Point defects in crystals that contain sulfur: density of states near the Fermi level and distance to the site's neighbours

The table we put together listed the density of states near the Fermi level and distance to the site's neighbours of 16 point defects in crystals that contain sulfur, all calculated with PBE+D3(BJ) in VASP.

```
crystal    crystal structure                                               defect  DOS within 0.4 eV of the Fermi level (states/eV per atom)  mean distance to neighbours (Å)
NbMoS4                 P-6m2                           Bi-doped, cell of 24 atoms                                                      0.230                             2.65
TaFeS4                 P-6m2                                               25% Br                                                      0.335                             2.64
HfW3S8                 P-6m2                           Sb-doped, cell of 36 atoms                                                      0.199                             2.62
NbWSe2S2               P-6m2                                             12.5% As                                                      0.427                             2.65
MoTeS                   P3m1                                                25% I                                                      0.243                             2.81
NbSnS4                 P-3m1                                               25% Sb                                                      0.372                             2.93
NbWTeS3                 P3m1                           In-doped, cell of 24 atoms                                                      0.614                             2.60
Sn2TeSeS2               P3m1  12.5% Bi, −0.75% biaxial strain in the (0001) plane                                                      0.320                             2.94
NbWSeS3                 P3m1                                             16.7% Br                                                      0.524                             2.66
TiS2               CdI2 type     11.1% Sc, +3% biaxial strain in the (0001) plane                                                      0.170                             2.53
TaWSe2S2                P3m1                           Br-doped, cell of 24 atoms                                                      0.255                             2.61
VMoSe2S2                P3m1                           Bi-doped, cell of 24 atoms                                                      0.535                             2.69
Hf2Te2SeS               P3m1                           La-doped, cell of 36 atoms                                                      0.229                             3.24
TiSnSe2S2               P3m1                           Ga-doped, cell of 24 atoms                                                      0.267                             2.48
TaMoTe2S2              P-6m2                            W-doped, cell of 24 atoms                                                      0.510                             2.43
Pt2TeSeS2               P3m1                            P-doped, cell of 24 atoms                                                      0.260                             2.46
```

Of all the crystals, In-doped NbWTeS3 had the highest density of states near the Fermi level, 0.614 states/eV per atom, and TiS2 with 11.1% Sc had the lowest density of states near the Fermi level, 0.170 states/eV per atom. The distances to the site's neighbours and densities of states near the Fermi level in the table did not line up in any clear way. Sb-doped HfW3S8 and NbWSe2S2 with 12.5% As had nearly the same distance to the site's neighbours, 2.62 Å and 2.65 Å, but clearly different densities of states near the Fermi level, 0.199 states/eV per atom and 0.427 states/eV per atom. Among the 5 crystals that contain niobium, the average density of states near the Fermi level was 0.433 states/eV per atom, against 0.302 states/eV per atom among all the others.